## Calculated phonon-limited resistivity at 300 K and bulk modulus of crystals that contain copper

This table covers 9 crystals that contain copper. Their phonon-limited resistivity at 300 K and bulk modulus were calculated with PBEsol using the unnamed plane-wave code.

| crystal | structure | resistivity from phonons at 300 K (μΩ cm) | bulk modulus (GPa) |
|---|---|---|---|
| CuIr2W | P4/mmm | 12.60 | 291.10 |
| AlCuMo | Imma | 38.91 | 196.98 |
| TiCuMo | P4/nmm | 12.51 | 187.97 |
| Al3CuPt | P3m1 | 8.64 | 135.20 |
| Ga2Cu3Ag | P3m1 | 7.53 | 120.77 |
| CuAgSn | half-Heusler | 5.78 | 93.30 |
| In4NiCu | P4/mmm | 5.10 | 83.54 |
| SrZnCuGe2 | I-4m2 | 16.49 | 73.61 |
| Sr2NiCuAs2 | P-6m2 | 23.37 | 70.55 |

In this set the bulk modulus is highest for CuIr2W (291.10 GPa) and lowest for Sr2NiCuAs2 (70.55 GPa). No clear relation between bulk modulus and phonon-limited resistivity at 300 K appears in this table.